**Films that contain germanium: electron affinity, band gap, surface energy relative to the bulk and H2 and ionisation energy**

The table holds calculated electron affinity, band gap, surface energy relative to the bulk and H2 and ionisation energy. It covers 8 films that contain germanium. The method is r2SCAN, and the program is VASP 6.6.1.

```
crystal         crystal structure              film  electron affinity (eV)  band gap (eV)  surface energy against bulk and H2 (J/m²)  ionisation energy (eV)
GeSn(100)                    Pmna   6.4 Å, H-capped                   3.659           1.09                                       0.34                    4.75
SiGe(10-10)              wurtzite  10.1 Å, H-capped                   3.469           1.05                                       0.22                    4.52
Si2Ge3Sn(100)              Pmn2_1   8.1 Å, H-capped                   3.314           1.39                                       0.23                    4.71
SiGe3(11-20)                  R3m   9.9 Å, H-capped                   3.312           1.23                                       0.29                    4.54
SiGeSn2(11-20)               P3m1   6.3 Å, H-capped                   3.264           1.86                                       0.14                    5.13
SiGe2(100)                   Imma   7.9 Å, H-capped                   3.193           1.45                                       0.27                    4.64
SiGe5(100)                  I-4m2   8.0 Å, H-capped                   3.159           1.43                                       0.31                    4.59
Ge3Sn(11-20)                  R3m   4.2 Å, H-capped                   3.109           1.93                                       0.33                    5.04
```

The ionisation energy ranges from 4.52 eV for SiGe(10-10) to 5.13 eV for SiGeSn2(11-20). A larger band gap tends to go with a higher ionisation energy. SiGe5(100) and GeSn(100) are one exception to this. The band gap of SiGe5(100) is larger (1.43 eV against 1.09 eV). Its ionisation energy is lower (4.59 eV against 4.75 eV). For the 4 crystals that contain tin, the ionisation energy averages 4.91 eV. For all others it averages 4.57 eV.